Computed values for crystals that contain antimony: formation energy, maximum zone-centre phonon frequency without LO shift and minimum optical phonon frequency

Using SevenNet-0 as implemented in SevenNet, the formation energy, maximum zone-centre phonon frequency without LO shift and minimum optical phonon frequency were computed for 6 crystals that contain antimony. The table summarizes these values. The mean atomic mass is derived from the composition given by the formula, not from any calculation.

| crystal | structure | mean atomic mass (u) | formation energy (eV/atom) | max. phonon at Γ, no LO shift (cm⁻¹) | min. optical phonon at Γ (cm⁻¹) |
|---|---|---|---|---|---|
| Ca3SbPO8 | R3m | 31 | -2.4582 | 960 | -192 |
| InSbOF5 | C2/m | 43 | -2.1218 | 650 | 29 |
| Sb4S5O5 | P-1 | 52 | -0.3874 | 901 | -423 |
| ScNi2Sb | Heusler | 71 | -0.5506 | 194 | 82 |
| LiIn3Co6Sb3 | P-6m2 | 82 | -0.0853 | 368 | -33 |
| BaPd2BiSb | Pmm2 | 136 | -0.7399 | 155 | -35 |

- A higher mean atomic mass usually goes together with a lower maximum zone-centre phonon frequency without LO shift in this table.
- The comparison of Sb4S5O5 with InSbOF5 runs against this pattern. Although Sb4S5O5 has a higher mean atomic mass (52 u versus 43 u), its maximum zone-centre phonon frequency without LO shift of 901 cm⁻¹ is higher than that of InSbOF5 (650 cm⁻¹).
- If the table is divided into the 3 crystals that contain oxygen and the others, the mean maximum zone-centre phonon frequency without LO shift of the two groups is 837 cm⁻¹ and 239 cm⁻¹ respectively.
- Of all the entries, BaPd2BiSb shows the lowest maximum zone-centre phonon frequency without LO shift and Ca3SbPO8 the highest, with values of 155 cm⁻¹ and 960 cm⁻¹ respectively.

In the table of phonon frequencies, a negative value stands for an imaginary frequency. An imaginary frequency means that the structure is not stable in this form.